Crystals that contain yttrium: density, mean nearest-neighbour distance and band gap

The table lists the density, mean nearest-neighbour distance and band gap of 9 crystals that contain yttrium. All values were calculated with r2SCAN in VASP 6.6.1.

| crystal | density (g/cm³) | mean nearest-neighbour distance (Å) | band gap (eV) |
|---|---|---|---|
| CaY2Te2Se2 (P2/m) | 4.699 | 2.92 | 1.4 |
| YVO4 (I4_1/a) | 4.770 | 1.83 | 3.1 |
| YAl2Ni (P4/mmm) | 4.733 | 2.84 | 0.0 |
| YIn3N4 (P2_1/m) | 7.720 | 2.32 | 1.0 |
| YScB2O6 (R-3) | 3.821 | 1.54 | 5.2 |
| Y3Sc3FeSbP (Pm) | 4.943 | 2.80 | 0.0 |
| Y4Ti3SnO14 (R-3m) | 5.296 | 2.03 | 3.5 |
| YSc5N6 (P-3m1) | 4.592 | 2.28 | 0.3 |
| Ba2YTaO6 (P4/mmm) | 6.972 | 2.22 | 1.0 |

- Crystals with a larger mean nearest-neighbour distance mostly have a smaller band gap.
- Not every pair follows the trend. Take CaY2Te2Se2 and YSc5N6, with a mean nearest-neighbour distance of 2.92 Å and 2.28 Å. The band gap values are 1.4 eV and 0.3 eV. So the band gap of CaY2Te2Se2 is larger, against the trend.
- The mean nearest-neighbour distance ranges from 1.54 Å for YScB2O6 to 2.92 Å for CaY2Te2Se2.